We calculated the transverse speed of sound, formation energy and volume per atom of 14 crystals of space group Imm2 with PET-OMAD-S, using UPET 0.3.1, and collect the values below. The mean atomic mass column is computed from the chemical formula alone.

```
crystal       transverse speed of sound (km/s)  formation energy (eV/atom)  mean atomic mass (u)  volume per atom (Å³)
ZrHfNbN3                                  3.74                     -1.7129                 67.44                11.229
Zr8Te3SeN8                                3.18                     -1.6209                 65.18                16.002
Mg5TeSe4                                  1.94                     -1.1288                 56.50                27.441
YSc2In3N6                                 3.99                     -0.8814                 50.61                12.428
Hf2Ta2NbC5                                3.59                     -0.8454                 87.18                11.416
TaNbSbAs                                  2.66                     -0.3790                117.63                18.922
TaWMo2Si4Ge4                              3.84                     -0.3355                 79.96                14.341
Al3SbAs2                                  2.95                     -0.3114                 58.76                24.813
Ga3SbAs2                                  2.58                     -0.2360                 80.13                24.500
In3SbAs2                                  2.01                     -0.1474                102.68                30.233
GaIn4N5                                   2.89                     -0.1031                 59.90                14.631
AlGaInSb3                                 2.13                     -0.0955                 96.13                30.651
In2AsP                                    2.19                     -0.0302                 83.88                21.481
ZrHf3                                     1.88                     -0.0008                156.67                21.891
```

The transverse speed of sound spans from 1.88 km/s for ZrHf3 to 3.99 km/s for YSc2In3N6. Crystals with a higher transverse speed of sound mostly have a smaller volume per atom. An exception appears between Al3SbAs2 (transverse speed of sound 2.95 km/s, volume per atom 24.813 Å³) and In2AsP (transverse speed of sound 2.19 km/s, volume per atom 21.481 Å³). The transverse speed of sound is higher for Al3SbAs2, but its volume per atom is larger. The mean transverse speed of sound is 3.45 km/s for the 4 crystals that contain nitrogen and 2.58 km/s for the remaining ones. The series Al3SbAs2 2.95 km/s, Ga3SbAs2 2.58 km/s, In3SbAs2 2.01 km/s replaces one element by the next heavier one in its group. The transverse speed of sound drops each time.